The table lists the density of states near the Fermi level and work function of 10 films that contain lanthanum. We calculate all values with PBE in CP2K. Before these calculations, we relax the crystal structures with PBEsol.

\begin{tabular}{lrrrr}
\hline
crystal & crystal structure & film & DOS within 0.2 eV of the Fermi level (states/eV per atom) & work function (eV) \\
\hline
LaRu2P2(101) & I4/mmm & 11.3 Å & 0.629 & 4.73 \\
La2MnAl3Ga3(111) & – & 10 Å, Al at the surface & 0.570 & 3.96 \\
LaTiAl4(11-20) & P6/mmm & 6.7 Å & 0.667 & 3.92 \\
LaCu2Ge2(100) & I4/mmm & 6.3 Å & 0.547 & 3.87 \\
La2MnGa3Cd3(111) & – & 10 Å, Cd at the surface & 0.931 & 3.81 \\
LaNi2As2(100) & P4/nmm & 6.3 Å & 0.623 & 3.76 \\
LaPd3(111) & Cu3Au type & 7.2 Å & 0.440 & 3.56 \\
LaInPd2(10-10) & P6\_3/mmc & 8.0 Å & 0.667 & 3.26 \\
LaTe(001) & rock salt & 6.4 Å & 0.452 & 3.23 \\
La2InNi2(100) & P4/mbm & 7.5 Å & 0.696 & 2.55 \\
\hline
\end{tabular}

At 0.931 states/eV per atom, the density of states near the Fermi level of La2MnGa3Cd3(111) is the highest density of states near the Fermi level in the table. The lowest density of states near the Fermi level belongs to LaPd3(111), with 0.440 states/eV per atom. We find no clear connection between the work function and the density of states near the Fermi level of these crystals. LaInPd2(10-10) and LaTe(001) have nearly the same work function (3.26 eV and 3.23 eV), but their densities of states near the Fermi level differ clearly (0.667 states/eV per atom and 0.452 states/eV per atom).